The table lists the degree of spin polarisation near the Fermi level, maximum atomic spin moment and density of states near the Fermi level of 9 crystals that contain oxygen, calculated with PBEsol in VASP. All crystal structures had been relaxed with another method, PBE, before these runs.

```
crystal    structure  degree of spin polarisation (%)  max. spin moment of an atom (μB)  DOS within 0.2 eV of the Fermi level (states/eV per atom)
BaYFeCuO5       P4mm                               12                              3.56                                                        0.2
LaV2AgO6      P4/mmm                               33                              0.77                                                        0.3
AlFeBi2O6     P4/mmm                               59                              2.16                                                        0.3
LaCrPO        P4/nmm                               25                              2.13                                                        0.3
SrVCdO4         I4mm                               79                              0.76                                                        0.4
SrFeNO2       P4/mmm                                6                              2.08                                                        0.5
TiRu2BiO6         R3                               70                              0.52                                                        0.5
SrCaRu2O6      I-42m                               31                              1.25                                                        0.5
TiFe2BiO6         R3                               19                              3.61                                                        0.8
```

Degree of spin polarisation near the Fermi level and maximum atomic spin moment mostly run opposite: a higher degree of spin polarisation near the Fermi level usually comes with a smaller maximum atomic spin moment. AlFeBi2O6 goes against this: its degree of spin polarisation near the Fermi level is higher than that of SrFeNO2 (59 % against 6 %), yet its maximum atomic spin moment is larger (2.16 μB against 2.08 μB). Some of these crystals exist only on paper, and calculations like these cannot tell whether all of them can be made.